PBE+U calculations in VASP 6.6.1 supply the volume per atom and net spin moment per atom for the 9 crystals that contain aluminium of this table. The mean atomic mass is derived from the formula alone.

```
crystal	volume per atom (Å³)	net moment per atom (μB)	mean atomic mass (u)
Mg2MnAlO5 (Ima2)	10.55	0.44	23.4
NaV3AlO8 (Cm)	10.92	0.23	25.4
Ca2MnAlO5 (Ima2)	12.34	0.44	26.9
Sr2MnAlO5 (Ima2)	13.16	0.44	37.5
Sr2AlFeO5 (Ima2)	13.50	0.00	37.6
GdAlGa2Ni2 (P6/mmm)	16.06	0.41	73.5
GdAl8Au4Si (I4/mmm)	18.73	0.00	84.9
EuAlCo (Pnma)	19.72	2.32	79.3
Eu5Al5Sn (P-6m2)	27.72	0.00	92.1
```

In most cases, a crystal with a larger volume per atom also has a higher mean atomic mass. EuAlCo runs against this: its volume per atom is larger than that of GdAl8Au4Si (19.72 Å³ against 18.73 Å³), yet its mean atomic mass is lower (79.3 u against 84.9 u). In the series Mg2MnAlO5 10.55 Å³, Ca2MnAlO5 12.34 Å³, Sr2MnAlO5 13.16 Å³, one element moves down its group and the volume per atom rises at each step. The largest volume per atom is found for Eu5Al5Sn and the smallest for Mg2MnAlO5, with 27.72 Å³ and 10.55 Å³.